For 8 crystals that contain selenium, the shear modulus, longitudinal speed of sound and transverse speed of sound were calculated with PBE+D3(BJ) in the unnamed plane-wave code. The results follow.

| crystal | structure | shear modulus (GPa) | longitudinal speed of sound (km/s) | transverse speed of sound (km/s) |
|---|---|---|---|---|
| TeSe3 | P3_121 | 16.1 | 2.96 | 1.68 |
| HgSe | wurtzite | 11.9 | 2.85 | 1.23 |
| CdSe | rock salt | 31.1 | 3.96 | 2.10 |
| PtSe2 | Pa-3 | 36.3 | 4.14 | 1.90 |
| FeSe2 | Pa-3 | 110.2 | 6.11 | 3.81 |
| PtTeSe | P3m1 | 41.8 | 3.58 | 2.02 |
| FeSe2 | Pnnm | 100.6 | 6.01 | 3.70 |
| HgSe | zinc blende | 12.5 | 2.87 | 1.26 |

Crystals with a higher longitudinal speed of sound tend to have a higher shear modulus as well. The trend does not hold for CdSe against PtTeSe. Although CdSe has a higher longitudinal speed of sound, 3.96 km/s compared with 3.58 km/s, its shear modulus of 31.1 GPa is lower than the 41.8 GPa of PtTeSe. Of all entries, FeSe2 (Pa-3) has the highest shear modulus, at 110.2 GPa. HgSe (wurtzite) has the lowest, at 11.9 GPa.